This entry collects 10 crystals that contain hafnium. For each one, the Young's modulus, band gap, elastic constant C44 and density of states near the Fermi level were calculated with optB88-vdW, and the runs were done in CP2K.

```
crystal   structure  Young's modulus (GPa)  band gap (eV)  C44 (GPa)  DOS within 0.2 eV of the Fermi level (states/eV per atom)
Hf3Te5Se         R3                  46.94           0.00         10                                                        0.2
HfTe2     CdI2 type                  45.54           0.00         12                                                        0.2
HfC       rock salt                 448.35           0.00        178                                                        0.1
HfVN2         P-6m2                 371.02           0.00        112                                                        0.5
HfTaC2       P4/mmm                 513.70           0.00        193                                                        0.3
HfTiC2       P4/mmm                 431.23           0.00        169                                                        0.1
Hf2Pd        I4/mmm                 150.52           0.00         76                                                        0.6
HfB       rock salt                 231.29           0.00         58                                                        0.6
HfRu      CsCl type                 249.39           0.00         77                                                        0.2
ZrHfCN         P3m1                 370.56           0.00        114                                                        0.3
```

Looking down the table, you will see that a higher Young's modulus mostly comes with a higher elastic constant C44, although not in every case. Compare HfTe2 with Hf3Te5Se. The elastic constant C44 is 12 GPa for HfTe2 and 10 GPa for Hf3Te5Se, so HfTe2 has the higher elastic constant C44. Even so, its Young's modulus is lower: 45.54 GPa against 46.94 GPa. Averaged over the 4 crystals that contain carbon, the Young's modulus is 440.96 GPa, compared with 182.45 GPa for the rest. Of all entries, HfTaC2 has the highest Young's modulus (513.70 GPa) and HfTe2 has the lowest Young's modulus (45.54 GPa).